**Results for crystals that contain aluminium: estimated Vickers hardness, elastic constant C44 and transverse speed of sound**

The table below lists the estimated Vickers hardness, elastic constant C44 and transverse speed of sound of 12 crystals that contain aluminium. I calculated all values with PBEsol in CP2K.

```
crystal	structure	estimated Vickers hardness (GPa)	C44 (GPa)	transverse speed of sound (km/s)
AlN	zinc blende	17.67	177	6.0
Al4PN3	P-43m	12.38	112	5.3
Al2GaN3	P3m1	16.89	96	5.2
Al2InN3	P3m1	12.52	67	4.2
GaAlP2	R3m	7.39	43	3.9
AlAs	zinc blende	5.84	50	3.3
AlAs	wurtzite	5.61	30	3.2
Al4SbAs3	P-43m	5.38	46	3.1
Al4SbAs3	I-42m	5.39	46	3.1
AlIn2AsP2	P3m1	4.93	28	2.7
AlSb	zinc blende	4.35	36	2.7
GaAlSb2	R3m	4.42	26	2.5
```

I find the highest transverse speed of sound for AlN (6.0 km/s) and the lowest for GaAlSb2 (2.5 km/s). In most cases, the crystal with the higher estimated Vickers hardness also has the higher transverse speed of sound. One counterexample is Al2GaN3 compared with Al4PN3. Its estimated Vickers hardness is higher (16.89 GPa versus 12.38 GPa), while its transverse speed of sound is lower (5.2 km/s versus 5.3 km/s). The mean transverse speed of sound is 5.2 km/s among the 4 crystals that contain nitrogen and 3.1 km/s among the others.